The following values are calculated, not measured: mean nearest-neighbour distance and surface energy for 12 films that contain germanium, obtained with PET-OMat-S+D3(BJ) in UPET.

```
crystal            crystal structure    film  mean nearest-neighbour distance (Å)  surface energy (J/m²)
ZnGeO3(11-20)                    R3c   7.6 Å                                 1.84                    1.3
Ge3N4(0001)                   P6_3/m   6.2 Å                                 1.79                    2.2
Zr2Pt2SiGe(11-20)                R3m   6.5 Å                                 2.56                    2.3
ZnGeN2(11-20)                    R3m   9.5 Å                                 1.86                    1.5
Si2GeN4(010)                  P2_1/m   7.5 Å                                 1.71                    2.8
Ge2SiN4(010)                  P2_1/m   4.5 Å                                 1.74                    2.5
GeSnO4(010)                     Cmmm  10.0 Å                                 1.95                    1.4
Ti3Pt3SiGe2(100)               I-4m2   6.3 Å                                 2.50                    2.5
Si3GeO8(010)                    Immm   9.1 Å                                 1.75                    1.6
ZrGeO4(001)                   I4_1/a   5.3 Å                                 1.85                    1.2
SiGeO4(100)                  P-42_1m   4.4 Å                                 1.68                    0.6
In2GeTe(110)                   I-42d   9.0 Å                                 2.71                    0.5
```

Within this table, knowing the mean nearest-neighbour distance of a crystal tells one little about its surface energy. The largest mean nearest-neighbour distance in the table belongs to In2GeTe(110) (2.71 Å), and the smallest to SiGeO4(100) (1.68 Å). Si2GeN4(010) and SiGeO4(100) are practically equal in mean nearest-neighbour distance (1.71 Å, 1.68 Å) yet differ clearly in surface energy (2.8 J/m², 0.6 J/m²).